Computed maximum atomic spin moment, density of states near the Fermi level and change in volume per atom across point defects in crystals that contain nickel

Calculations with PBE in VASP provided the maximum atomic spin moment, density of states near the Fermi level and change in volume per atom of 8 point defects in crystals that contain nickel, which are summarized in the table below.

```
crystal      crystal structure                      defect  max. spin moment of an atom (μB)  DOS within 0.4 eV of the Fermi level (states/eV per atom)  change in volume (%)
Mn2Ni3Pd3                P-4m2  Cu-doped, cell of 32 atoms                               3.8                                                        1.0                  -0.3
MnNiCu2As2              P2_1/m                    12.5% Sb                               3.5                                                        0.5                   1.7
Fe2Ni2PdPt3               Cmmm                      25% Co                               3.2                                                        1.1                  -0.6
Fe3CoNi8                  Pmmm                    6.25% Au                               2.9                                                        0.9                   3.1
FeCoNi                    I4mm  Zn-doped, cell of 27 atoms                               2.6                                                        1.1                   0.3
CoNiO2                    R-3m  Sb-doped, cell of 28 atoms                               2.3                                                        0.6                   5.1
FeNiB2                  Pmc2_1                       25% S                               1.5                                                        0.6                  25.1
ZrNi5                    F-43m  Mo-doped, cell of 24 atoms                               0.0                                                        1.1                  -1.9
```

The largest change in volume per atom in the table belongs to FeNiB2 with 25% S, at 25.1 %, and the smallest to Mo-doped ZrNi5, at -1.9 %. The change in volume per atom and the density of states near the Fermi level tend to move in opposite directions: a larger change in volume per atom usually comes with a lower density of states near the Fermi level. Against this trend, Sb-doped CoNiO2 has a larger change in volume per atom than MnNiCu2As2 with 12.5% Sb (5.1 % versus 1.7 %), and still the density of states near the Fermi level of Sb-doped CoNiO2 is higher: 0.6 states/eV per atom against 0.5 states/eV per atom.